### A survey of crystals with the zinc-blende structure by calculated maximum zone-centre phonon frequency without LO shift, band gap and lattice parameter a

For 7 crystals with the zinc-blende structure, the maximum zone-centre phonon frequency without LO shift, band gap and lattice parameter a listed here were calculated with rSCAN, using VASP 6.6.1.

```
crystal  max. phonon at Γ, no LO shift (cm⁻¹)  band gap (eV)  a (Å)
InSb                                      173          0.000   6.56
InN                                       467          0.000   5.00
TiC                                       569          0.683   4.71
ZrC                                       528          0.728   5.08
InP                                       299          1.025   5.90
CdTe                                      137          1.097   6.57
ZnTe                                      175          1.739   6.12
```

Where the maximum zone-centre phonon frequency without LO shift is higher, the lattice parameter a is usually smaller. Against this tendency, ZrC has a higher maximum zone-centre phonon frequency without LO shift than InN (528 cm⁻¹ against 467 cm⁻¹) but a larger lattice parameter a (5.08 Å against 5.00 Å). The lattice parameter a ranges from 4.71 Å for TiC to 6.57 Å for CdTe.